# Computed elastic constant C44 and shear modulus for crystals that contain palladium

Using UPET, the elastic constant C44 and shear modulus of 15 crystals that contain palladium were calculated with PET-OMAD-S. The results are tabulated below.

| crystal | C44 (GPa) | shear modulus (GPa) |
|---|---|---|
| Zr2Pd12Si3Ge (P-6) | 47.6 | 39.6 |
| ScPd3 (Cu3Au type) | 82.6 | 62.1 |
| CuAgPdBi (P3m1) | 27.5 | 14.4 |
| LiPd2Si (Heusler) | 78.2 | 34.5 |
| TiPd3 (Cu3Au type) | 117.0 | 96.7 |
| ZnAl4Pd (I422) | 22.9 | 30.0 |
| HfPdSn (half-Heusler) | 58.3 | 52.0 |
| PdSbS (P2_13) | 33.0 | 37.3 |
| AuPd4 (R-3m) | 33.6 | 37.1 |
| InAuPdSb (P3m1) | 39.2 | 25.0 |
| Y4Pd4SiBi (P4/m) | 35.9 | 29.3 |
| Y2InPdPb4 (P4/mmm) | 23.7 | 16.4 |
| Li2InPd (F-43m) | 36.9 | 18.6 |
| PdWGe (P-62m) | 97.2 | 78.6 |
| ZnPd (P4/mmm) | 84.6 | 58.5 |

The elastic constant C44 is highest for TiPd3 and lowest for ZnAl4Pd, with values of 117.0 GPa and 22.9 GPa respectively. In general, the elastic constant C44 is higher where the shear modulus is higher.

An exception is seen for PdSbS and InAuPdSb: PdSbS has the higher shear modulus of the two (37.3 GPa against 25.0 GPa), yet its elastic constant C44 is lower (33.0 GPa against 39.2 GPa). A further exception is given by ZnAl4Pd and Li2InPd: the shear modulus of ZnAl4Pd is higher (30.0 GPa against 18.6 GPa), yet its elastic constant C44 is lower (22.9 GPa against 36.9 GPa).